The density, volume per atom and band gap given below for 9 crystals with the zinc-blende structure were obtained from rev-vdW-DF2 calculations performed with CP2K 2026.2.

| crystal | density (g/cm³) | volume per atom (Å³) | band gap (eV) |
|---|---|---|---|
| AlN | 3.2 | 10.608 | 3.389 |
| ZnS | 4.0 | 20.015 | 1.873 |
| AlP | 2.3 | 20.792 | 1.696 |
| AgCl | 4.4 | 26.998 | 1.084 |
| InP | 4.6 | 26.377 | 0.318 |
| InN | 6.6 | 16.184 | 0.000 |
| GaSb | 5.3 | 30.212 | 0.000 |
| InAs | 5.3 | 29.639 | 0.000 |
| InSb | 5.4 | 36.596 | 0.000 |

Crystals with a larger band gap generally have a smaller volume per atom, although the trend is not without exceptions. The trend does not hold for AgCl and InN. The band gap is larger for AgCl (1.084 eV) than for InN (0.000 eV), but the volume per atom of AgCl, 26.998 Å³, is larger than the 16.184 Å³ of InN. InSb shows the largest volume per atom of all entries, 36.596 Å³. At the other end of the range lies AlN, with 10.608 Å³. In the series InN 16.184 Å³, InP 26.377 Å³, InAs 29.639 Å³, InSb 36.596 Å³, only one element is replaced by the next heavier member of its group, and the volume per atom grows with every substitution.